**Table of electron affinity and band gap for films with (010) faces**

The table gives calculated values for 8 films with (010) faces. It shows the electron affinity and band gap. We used PBE in GPAW for all of them. The relaxation of the structures was done beforehand, with r2SCAN.

```
crystal          crystal structure             film  electron affinity (eV)  band gap (eV)
Au2O3(010)                    Fdd2            9.6 Å                   5.773            0.3
SiGeSnN4(010)               P2_1/m            6.3 Å                   5.012            0.7
Ta2O5(010)                    Cmmm           19.7 Å                   4.787            0.8
MgCd2Te2Se(010)                 Cm            6.7 Å                   3.709            1.8
Al4GaAs5(010)                   Cm            4.0 Å                   3.663            1.9
SiGe3(010)                    Imm2  6.5 Å, H-capped                   3.596            0.9
CaC2(010)                     C2/c            6.1 Å                   3.048            1.9
RbO(010)                      Immm           11.9 Å                   1.459            1.1
```

3 crystals in the table contain oxygen. Their mean band gap is 0.7 eV. The other crystals have a mean band gap of 1.4 eV. There is a trend in the table. Crystals with a larger band gap tend to have a smaller electron affinity. The trend does not hold for Al4GaAs5(010) and RbO(010). Al4GaAs5(010) has a band gap of 1.9 eV and RbO(010) one of 1.1 eV. Still, the electron affinity of Al4GaAs5(010) is larger: 3.663 eV against 1.459 eV.